Crystals of space group Cmcm that contain silicon: band gaps

This table holds calculated band gaps for 6 crystals of space group Cmcm that contain silicon. The method was HSE06@PBE, and the program was GPAW 26.7.0. Before these calculations, the geometries were relaxed with PBEsol. The mean atomic mass is not a calculated result. It follows from the formula.

```
crystal,mean atomic mass (u),band gap (eV)
ZnSi2O5,25,5.62
Ag2SiO3,49,2.33
Al2SiO5,20,7.54
Si,28,1.03
K2SiO3,26,6.04
Na2Si2Se5,55,3.52
```

Of all entries, Al2SiO5 shows the largest band gap, 7.54 eV. At the other end is Si, with 1.03 eV. In most cases, where the mean atomic mass is higher, the band gap is smaller. Na2Si2Se5 goes against this. Its mean atomic mass is higher than that of Si (55 u against 28 u). Yet its band gap is larger (3.52 eV against 1.03 eV).